Listed here are 9 crystals that contain iron together with their maximum atomic spin moment and formation energy, each obtained from a PBE+U calculation in VASP.

\begin{tabular}{lrrr}
\hline
crystal & structure & max. spin moment of an atom (μB) & formation energy (eV/atom) \\
\hline
BaNa2Fe4F12 & Cm & 3.78 & -2.92 \\
La3TiFe5O14 & P321 & 4.23 & -2.67 \\
Ca4Fe2O7 & Cmce & 4.15 & -2.69 \\
KCdFeF6 & Imma & 4.41 & -2.71 \\
ZnFe4CoO8 & F-43m & 4.30 & -1.69 \\
Li2Fe3BiO8 & R-3m & 4.30 & -1.75 \\
LiFeF4 & P2\_1/c & 4.42 & -2.85 \\
Rb3FeNi2F9 & P6\_3/mmc & 3.77 & -2.70 \\
Cs2In2Fe2O7 & P-31m & 4.30 & -1.71 \\
\hline
\end{tabular}

In this table, the formation energy and the maximum atomic spin moment show no clear relation to each other. Whether each of these crystals can actually be made is not decided by such calculations, and some exist only on paper.